For 7 films with (010) faces, the minimum direct gap, ionisation energy and electron affinity were calculated with HSEsol. The calculations were performed with the unnamed code, and the results are collected in the table. The crystal structures were relaxed beforehand with PBEsol.

| crystal | crystal structure | film | minimum direct gap (eV) | ionisation energy (eV) | electron affinity (eV) |
|---|---|---|---|---|---|
| NbAlO4(010) | Pnc2 | 11.5 Å | 4.541 | 8.4 | 3.939 |
| ZrTiPb2O6(010) | Amm2 | 8.0 Å | 3.860 | 6.2 | 2.429 |
| Na2Ag3Cl5(010) | C2/m | 7.9 Å | 3.389 | 6.2 | 2.869 |
| BaSrZn2S2O2(010) | Amm2 | 5.8 Å | 3.171 | 5.5 | 2.312 |
| NaLi2Sc3N3Cl3(010) | Cm | 5.0 Å | 3.079 | 5.5 | 2.445 |
| Sc3AlN4(010) | C2/m | 7.7 Å | 1.605 | 4.0 | 2.359 |
| TiPtSi(010) | Pnma | 3.8 Å | 0.213 | 4.6 | 4.367 |

The largest minimum direct gap in the table is found for NbAlO4(010), at 4.541 eV, and the smallest for TiPtSi(010), at 0.213 eV. Where the ionisation energy is higher, the minimum direct gap is mostly larger too. Counter to this tendency, the minimum direct gap of TiPtSi(010) (0.213 eV) is smaller than that of Sc3AlN4(010) (1.605 eV), even though the ionisation energy of TiPtSi(010) is higher (4.6 eV vs 4.0 eV). Averaged over the 3 crystals that contain oxygen, the minimum direct gap is 3.857 eV. For the other crystals, the average is 2.071 eV.